Each row of the table below is one of 10 point defects in crystals that contain fluorine. The columns give the maximum atomic spin moment and gap between filled and empty levels, which we calculated with r2SCAN+rVV10 in the unnamed plane-wave code. As a first step, done beforehand, the crystal structures had been relaxed with PBEsol.

| crystal | crystal structure | defect | max. spin moment of an atom (μB) | gap between filled and empty levels (eV) |
|---|---|---|---|---|
| NiF2 | P4_2/mnm | F interstitial, cell of 25 atoms | 1.93 | 0.22 |
| KBe2BO3F2 | R32 | F vacancy, cell of 35 atoms | 0.05 | 0.99 |
| Nb2Ag2N3F3 | C2 | 25% Co | 1.77 | 0.64 |
| MnNiF4 | Cmmm | Mn-on-Ni antisite, cell of 24 atoms | 4.14 | 1.83 |
| Fe2TeSO8F2 | C2 | Mg-doped, cell of 28 atoms | 3.90 | 0.68 |
| BaSrIClF2 | Pm | 12.5% Te | 0.55 | 0.85 |
| RbKAl2F8 | Cmmm | F interstitial, cell of 25 atoms | 0.59 | 1.84 |
| K2MnF4 | I4/mmm | H interstitial, cell of 29 atoms | 4.16 | 0.66 |
| Na4CuPdF8 | P-1 | F vacancy (site 3 of 4), cell of 27 atoms | 0.76 | 0.23 |
| PbClF | Pmmn | F interstitial, −2% biaxial strain in the (100) plane, cell of 25 atoms | 0.35 | 0.38 |

In this set of crystals, the maximum atomic spin moment told us little about the gap between filled and empty levels. We saw no clear pattern between them.